For 6 crystals of space group I-4m2, the elastic constant C33, density of states near the Fermi level and elastic constant C13 were calculated with PBEsol in VASP 6.6.1. The results are given in the following table.

| crystal | C33 (GPa) | DOS within 0.2 eV of the Fermi level (states/eV per atom) | C13 (GPa) |
|---|---|---|---|
| GaIn2Bi2P | 64 | 0.09 | 35.8 |
| SrZnCuGe2 | 134 | 0.23 | 47.1 |
| BaMgGa3 | 78 | 0.36 | 32.4 |
| Hf2TiTaN4 | 683 | 0.39 | 118.1 |
| TiNiRuSi2 | 341 | 0.58 | 138.0 |
| TiAl2Ag | 166 | 0.76 | 81.8 |

As a rule, though not without exceptions, the crystals with the higher density of states near the Fermi level are also those with the higher elastic constant C33. One exception is TiAl2Ag, compared with Hf2TiTaN4. Although the density of states near the Fermi level of TiAl2Ag is higher (0.76 states/eV per atom against 0.39 states/eV per atom), its elastic constant C33 (166 GPa) is lower than that of Hf2TiTaN4 (683 GPa).